**Electron affinity and interlayer binding energy computed for a set of sheets that contain selenium**

What follows are 9 sheets that contain selenium with their electron affinity and interlayer binding energy. Every value comes from our own PBE+D3(BJ) calculations in GPAW 26.7.0.

| crystal | form | electron affinity (eV) | binding energy of the two layers (J/m²) |
|---|---|---|---|
| HfSe2 | turned 180°, Se over Hf | 5.6 | 0.3812 |
| SnSe2 | parallel, Se over Sn | 5.4 | 0.3004 |
| HfSeS | parallel, S over Se | 5.1 | 0.2675 |
| Sb2Se3 | parallel, Se over a deeper Se | 4.9 | 0.4095 |
| Bi2TeSe2 | parallel, Se over Te | 4.8 | 0.4119 |
| PtSe2 | parallel, Se over Pt | 4.5 | 0.4447 |
| InSe | turned 180°, Se over Se | 4.5 | 0.1887 |
| Sc2CdSe4 | parallel, Se over Sc | 4.1 | 0.3181 |
| MoSe2 | turned 180°, Se over Se | 3.9 | 0.3626 |

The electron affinity ranges from 3.9 eV for MoSe2 up to 5.6 eV for HfSe2. As far as this table goes, the interlayer binding energy and the electron affinity are not related in any obvious way.